The values in the table were not taken from experiment but calculated with PBEsol in GPAW: they gave the distance to the site's neighbours and change in volume per atom of 8 boron-doped crystals.

```
crystal,crystal structure,defect,mean distance to neighbours (Å),change in volume (%)
ZnCu2GeSe4,I-4,"B-doped, cell of 32 atoms",2.118,-1.96
Si4Ge3C,P-43m,"B-doped, cell of 32 atoms",2.031,-3.45
NaBeSb,P6_3/mmc,"B-doped, −1.6% biaxial strain in the (0001) plane, cell of 24 atoms",2.277,0.66
Ti2AlC,P6_3/mmc,"B-doped, cell of 32 atoms",2.143,0.89
SiGe,R3m,"B-doped, cell of 30 atoms",2.089,-3.07
Si3Ge5Sn2,Cm,"B-doped, cell of 30 atoms",2.127,-2.98
Ta2C,CdI2 type,"B-doped, cell of 27 atoms",2.210,0.56
Si3GeC2,Pmm2,"B-doped, cell of 24 atoms",1.689,-2.75
```

The table showed a tendency for the change in volume per atom to be larger in crystals whose distance to the site's neighbours was larger. For B-doped SiGe compared with B-doped Si3GeC2, the tendency was reversed. The distance to the site's neighbours was 2.089 Å against 1.689 Å, while the change in volume per atom was -3.07 % against -2.75 %, so B-doped SiGe had the larger distance to the site's neighbours and still the smaller change in volume per atom.

We split the table into the 4 crystals that contain silicon and the others. The mean distance to the site's neighbours was 1.984 Å for the first group and 2.187 Å for the second. A useful comparison was that of B-doped Ti2AlC with B-doped Si3Ge5Sn2. Their distances to the site's neighbours of 2.143 Å and 2.127 Å were almost equal, while their changes in volume per atom of 0.89 % and -2.98 % were not. Reading down the column, we found the largest distance to the site's neighbours for B-doped NaBeSb (2.277 Å) and the smallest distance to the site's neighbours for B-doped Si3GeC2 (1.689 Å).